### Results for films with (010) faces: work function, surface energy and density of states near the Fermi level

For 11 films with (010) faces, the work function, surface energy and density of states near the Fermi level were calculated with PBE using Quantum ESPRESSO. The results are collected in the following table.

```
crystal       crystal structure    film  work function (eV)  surface energy (J/m²)  DOS within 0.2 eV of the Fermi level (states/eV per atom)
Ti5C2N3(010)               Immm   4.3 Å                 3.1                  1.502                                                      0.416
MgAl2(010)                 Cmmm  12.6 Å                 3.9                  0.768                                                      0.486
Ta3CN2(010)                Amm2  13.8 Å                 4.4                  3.046                                                      0.367
Ti2NbN3(010)               Immm   6.5 Å                 2.9                  1.254                                                      0.429
Si2C(010)                  C2/m   9.7 Å                 4.5                  1.293                                                      0.234
CoTe2(010)                 Pnnm   9.4 Å                 4.8                  0.386                                                      0.709
TiMo2(010)                 Fmmm   9.1 Å                 4.5                  2.379                                                      1.098
ZrHfH4(010)                C2/m   3.5 Å                 2.8                  1.592                                                      0.470
W4Mo(010)                  Fmmm   4.5 Å                 4.6                  3.022                                                      1.063
Ba2InBi(010)               Amm2   5.3 Å                 2.4                  0.545                                                      1.575
ZrP2(010)                  Pnma   3.5 Å                 4.5                  1.039                                                      0.389
```

Within this set, the density of states near the Fermi level shows no evident dependence on the surface energy.